**Sheets that contain tellurium: band gap, electron affinity and ionisation energy**

For 6 sheets that contain tellurium, the band gap, electron affinity and ionisation energy were calculated with HSE06@PBE in GPAW and are given in the table. Structures relaxed beforehand with PBE+D3(BJ) were used.

| crystal | form | band gap (eV) | electron affinity (eV) | ionisation energy (eV) |
|---|---|---|---|---|
| TeO2 | 2 layers | 3.4 | 3.2 | 6.64 |
| InTe | turned 180°, Te over a hollow | 1.4 | 3.8 | 5.19 |
| GaTe | 3 layers | 1.0 | 3.9 | 4.91 |
| In6TeSe4S | single layer | 1.8 | 3.9 | 5.67 |
| Bi2Te3 | parallel, Te over Te | 1.2 | 4.1 | 5.31 |
| Bi5SbTe9 | 2 layers | 0.8 | 4.2 | 5.00 |

The largest band gap in the table is found for TeO2 (3.4 eV), the smallest for Bi5SbTe9 (0.8 eV). Where the ionisation energy is higher, the band gap is usually larger too. This does not hold for Bi2Te3 and InTe. The ionisation energy of Bi2Te3 is higher, 5.31 eV against 5.19 eV, while its band gap is smaller, 1.2 eV against 1.4 eV.